For 8 crystals of space group P3m1 that contain sulfur, the mean nearest-neighbour distance, Young's modulus and Poisson's ratio given below were calculated with r2SCAN+rVV10 in VASP.

| crystal | mean nearest-neighbour distance (Å) | Young's modulus (GPa) | Poisson's ratio |
|---|---|---|---|
| MgCdHgS3 | 2.49 | 45.1 | 0.378 |
| Hf4TeSe6S | 2.63 | 55.8 | 0.213 |
| GeSeS | 2.47 | 61.2 | 0.251 |
| Hf3Se5S | 2.64 | 61.4 | 0.216 |
| Hf2Se3S | 2.62 | 61.8 | 0.217 |
| HfSeS | 2.58 | 63.2 | 0.217 |
| ZrHfSeS3 | 2.57 | 63.4 | 0.221 |
| PtSnS4 | 2.48 | 65.5 | 0.246 |

The mean nearest-neighbour distance ranges from 2.47 Å for GeSeS to 2.64 Å for Hf3Se5S. Ordered by Poisson's ratio, the crystals fall roughly into the reverse order of mean nearest-neighbour distance. Compared with GeSeS, MgCdHgS3 has a higher Poisson's ratio (0.378 against 0.251) but a larger mean nearest-neighbour distance (2.49 Å against 2.47 Å), contrary to the trend.